**Calculated c-axis lattice thermal conductivity at 300 K, volume per atom and density of crystals of two elements**

Listed below are the c-axis lattice thermal conductivity at 300 K, volume per atom and density of 9 crystals of two elements, as obtained from calculations at the PET-OMat-S+D3(BJ) level with UPET. The column for mean atomic mass is derived from the chemical formulae rather than from the calculations.

```
crystal,structure,c-axis lattice thermal conductivity at 300 K (W/(m K)),volume per atom (Å³),mean atomic mass (u),density (g/cm³)
MgS,P6_3mc,20.2,22.249,28,2.103
B6P,R-3m,188.1,8.569,14,2.653
CdCl2,R-3m,0.9,25.208,61,4.025
ZnS,R3m,31.6,19.467,49,4.156
ZrO2,I4_1/amd,6.7,14.387,41,4.741
CdS,R3m,9.6,25.218,72,4.756
MoS2,P6_3/mmc,2.9,17.482,53,5.068
CdBr2,R-3m,0.7,29.203,91,5.160
HfO2,I4_1/amd,9.4,13.975,70,8.337
```

An inverse relation between c-axis lattice thermal conductivity at 300 K and mean atomic mass is apparent. Crystals whose c-axis lattice thermal conductivity at 300 K is higher generally have a lower mean atomic mass, though not in every case. One departure from the trend concerns CdS and MoS2. With 9.6 W/(m K) against 2.9 W/(m K), CdS has the higher c-axis lattice thermal conductivity at 300 K, but its mean atomic mass (72 u) is higher than that of MoS2 (53 u). B6P shows the highest c-axis lattice thermal conductivity at 300 K in the set, 188.1 W/(m K), while the lowest c-axis lattice thermal conductivity at 300 K, 0.7 W/(m K), is found for CdBr2.